**Log entry, sheets that contain tellurium: electron affinity, minimum direct gap and ionisation energy**

The table below lists the electron affinity, minimum direct gap and ionisation energy of 6 sheets that contain tellurium, all calculated with PBEsol in GPAW. The atomic positions and cell shapes used here were obtained earlier with PBE+D3(BJ).

```
crystal            form  electron affinity (eV)  minimum direct gap (eV)  ionisation energy (eV)
In2Te5     single layer                   3.964                      1.3                    5.00
InTe           2 layers                   4.181                      1.0                    5.08
BiSbTe3    single layer                   4.334                      1.0                    5.11
Bi2TeSe2       2 layers                   4.662                      0.7                    5.35
BiSbTeSe2  single layer                   4.760                      1.2                    5.61
CdMoTeO6       2 layers                   5.071                      3.0                    7.93
```

The order by ionisation energy and the order by electron affinity are identical for every crystal in the table. Of all the entries, CdMoTeO6 has the largest electron affinity, at 5.071 eV, and In2Te5 has the smallest, at 3.964 eV.